### Crystals that contain tellurium, with calculated band gaps

For 7 crystals that contain tellurium, the band gaps were calculated with evGW0@PBEsol, using VASP 6.6.1. The results are given in the following table. Before these calculations, the structures were relaxed with r2SCAN+rVV10, which is not the method used here. Unlike the other columns, the mean atomic mass was not calculated but derived from the formula.

\begin{tabular}{lrrr}
\hline
crystal & structure & band gap (eV) & mean atomic mass (u) \\
\hline
Sn2TeSe & Pmn2\_1 & 0.658 & 111.00 \\
ScGe2SbTe5 & P3m1 & 0.661 & 105.55 \\
MoTe2 & P6\_3/mmc & 0.985 & 117.05 \\
Ge2TeSe & Pmn2\_1 & 0.650 & 87.96 \\
Mo2Te2SeS & P3m1 & 0.677 & 93.02 \\
Pb2TeSe & Pmn2\_1 & 0.849 & 155.24 \\
W2Te2SeS & P3m1 & 0.789 & 122.32 \\
\hline
\end{tabular}

As a tendency, the crystals whose band gap is larger also show a higher mean atomic mass. An exception is found in Mo2Te2SeS and Sn2TeSe: the band gap of Mo2Te2SeS is larger (0.677 eV against 0.658 eV), but its mean atomic mass of 93.02 u is lower than the 111.00 u of Sn2TeSe. The band gap ranges from 0.650 eV for Ge2TeSe to 0.985 eV for MoTe2. Along Ge2TeSe 0.650 eV, Sn2TeSe 0.658 eV, Pb2TeSe 0.849 eV, where a single element moves down its group, the band gap increases from each member to the next.